## Computed elastic constant C12, shear modulus and minimum optical phonon frequency for crystals that contain potassium

The table lists the elastic constant C12, shear modulus and minimum optical phonon frequency of 11 crystals that contain potassium, calculated with SevenNet-l3i5 in SevenNet. Unlike the other columns, the mean atomic mass comes from the formula, not from the calculations.

| crystal | structure | C12 (GPa) | shear modulus (GPa) | mean atomic mass (u) | min. optical phonon at Γ (cm⁻¹) |
|---|---|---|---|---|---|
| RbKMg2F6 | P4/mmm | 39.66 | 41 | 28.72 | 101.41 |
| KSnF3 | cubic perovskite | 20.92 | 15 | 42.96 | −112.55 |
| RbKCd2F6 | Fm-3m | 30.80 | 23 | 46.34 | −83.57 |
| KNaTa2O6 | P4/mmm | 75.96 | 106 | 52.00 | −48.59 |
| KNb2BiO6 | P4/mmm | 101.35 | 37 | 52.99 | −93.94 |
| K2TaNbS6 | P4/mmm | 39.14 | 32 | 54.44 | −94.22 |
| KCuAs | P6_3/mmc | 45.97 | 13 | 59.19 | 38.44 |
| KPbF3 | cubic perovskite | 17.60 | 16 | 60.66 | −85.98 |
| KHgCl3 | cubic perovskite | 18.80 | 9 | 69.21 | −41.19 |
| KPbCl3 | cubic perovskite | 7.02 | 8 | 70.53 | −50.83 |
| KGdSeO | R3m | 41.13 | 23 | 72.83 | 81.40 |

Among these crystals, the elastic constant C12 is highest for KNb2BiO6 (101.35 GPa) and lowest for KPbCl3 (7.02 GPa). Ordered by elastic constant C12, the crystals fall roughly into the same order of shear modulus. Compared with RbKCd2F6, KCuAs has a higher elastic constant C12 (45.97 GPa against 30.80 GPa) but a lower shear modulus (13 GPa against 23 GPa), contrary to the trend. Negative entries in the phonon table denote imaginary frequencies. Any such entry indicates that the structure is unstable in the given form.